Calculated band gaps for crystals of space group C2/m that contain oxygen

The table lists band gaps for 16 crystals of space group C2/m that contain oxygen, calculated at the AM05 level with VASP. The crystal structures were relaxed beforehand with r2SCAN. Mean atomic masses are taken from the formulas, not from the calculations.

\begin{tabular}{lrr}
\hline
crystal & band gap (eV) & mean atomic mass (u) \\
\hline
Pb2TeO5 & 1.595 & 78 \\
HfO2 & 4.890 & 70 \\
Pb2SO5 & 3.184 & 66 \\
LuYO3 & 4.098 & 62 \\
TlCu7O4 & 0.620 & 59 \\
InCu7O4 & 0.383 & 52 \\
SnO2 & 1.171 & 50 \\
Lu2Si2O7 & 4.802 & 47 \\
GaInCu2O4 & 0.565 & 47 \\
NbO2 & 0.000 & 42 \\
ZrO2 & 4.378 & 41 \\
NbGaO4 & 3.591 & 38 \\
Ga2O3 & 2.364 & 37 \\
ScZn2Al2InO8 & 2.790 & 34 \\
ZrSi2GeO8 & 2.953 & 29 \\
TiO2 & 2.738 & 27 \\
\hline
\end{tabular}

The band gap ranges from 0.000 eV for NbO2 to 4.890 eV for HfO2. Knowing the mean atomic mass of a crystal here says little about its band gap. The 3 crystals that contain copper have a mean band gap of 0.523 eV, the others one of 2.966 eV.